This table collects 15 crystals that contain gallium. Their formation energy and onset of strong absorption were calculated with VASP at the HSE06 level. Mean atomic masses are taken from the formulas and are not part of the calculated output.

```
crystal       structure  formation energy (eV/atom)  mean atomic mass (u)  onset of absorption above 10 per μm (eV)
La2AlGaO6           R-3                      −3.170                    47                                      6.98
Sc3Ga5N8          I-4m2                      −0.958                    37                                      4.65
Mg2GaAgS4         I-42m                      −1.093                    44                                      4.43
Ga2S3                Cc                      −0.772                    47                                      4.40
Mg4GaInAg2S8       Amm2                      −1.068                    47                                      4.21
Ga3InS6              P1                      −0.736                    52                                      4.15
GaInS3               Cc                      −0.701                    56                                      4.06
AlGaTeS2           Imm2                      −0.838                    58                                      3.61
AlGaTeS2           Pmm2                      −0.838                    58                                      3.60
AlGaTeSeS            Cc                      −0.789                    67                                      3.55
Ga2TeS2          I4_1md                      −0.676                    66                                      3.41
AlGa2Ag3S6         P31c                      −0.580                    57                                      3.12
AlGa2Ag3S6         P31m                      −0.580                    57                                      3.10
AlGaCu2Se4          I-4                      −0.733                    67                                      3.03
AlGaAu2Se4          I-4                      −0.519                   101                                      2.52
```

The onset of strong absorption mostly runs against the mean atomic mass: when the mean atomic mass is higher, the onset of strong absorption is usually lower. The trend does not hold for AlGaTeSeS and AlGa2Ag3S6 (P31m). AlGaTeSeS has a higher mean atomic mass than AlGa2Ag3S6 (P31m) (67 u and 57 u). Its onset of strong absorption of 3.55 eV is still higher than the 3.10 eV of AlGa2Ag3S6 (P31m). La2AlGaO6 likewise does not follow the tendency when set against Mg2GaAgS4. With 47 u, its mean atomic mass is higher than the 44 u of Mg2GaAgS4, while its onset of strong absorption is higher, at 6.98 eV compared with 4.43 eV. Of the crystals in the table, 3 contain selenium. Their mean onset of strong absorption is 3.03 eV, while the rest average 4.14 eV.